The table lists the distance to the site's neighbours, substitution energy and maximum gap near the Fermi level of 8 point defects in crystals that contain sulfur, calculated with PBEsol in the unnamed plane-wave code.

```
crystal      crystal structure                      defect  mean distance to neighbours (Å)  substitution energy (eV)  max. gap near the Fermi level (eV)
MgCdSeS                   Pmm2   N-doped, cell of 32 atoms                             2.09                       3.5                               1.451
CdS                zinc blende  Re-doped, cell of 32 atoms                             2.26                       4.1                               1.261
SrCu2S2                 I4/mmm   P-doped, cell of 25 atoms                             2.30                       1.4                               0.670
LiHS                      Ama2  Zn-doped, cell of 48 atoms                             2.34                       3.1                               3.093
Cd5HgS6                   P3m1  As-doped, cell of 36 atoms                             2.57                       2.4                               0.454
Zn3Cd2Se4S                 R3m  In-doped, cell of 40 atoms                             2.59                       1.0                               0.523
MgZnCd2TeS3                 Pm  In-doped, cell of 32 atoms                             2.66                       1.1                               0.932
ScIn3S6                     R3  Se-doped, cell of 30 atoms                             2.70                       0.3                               1.331
```

The distance to the site's neighbours tends to fall as the substitution energy rises. The tendency does not hold for Re-doped CdS and N-doped MgCdSeS. Although Re-doped CdS has the higher substitution energy of the two (4.1 eV, 3.5 eV), its distance to the site's neighbours of 2.26 Å is larger than the 2.09 Å of N-doped MgCdSeS. The extremes of distance to the site's neighbours are Se-doped ScIn3S6 with 2.70 Å and N-doped MgCdSeS with 2.09 Å.

The defects carry no charge, and the atoms added or removed are exchanged with the pure elements.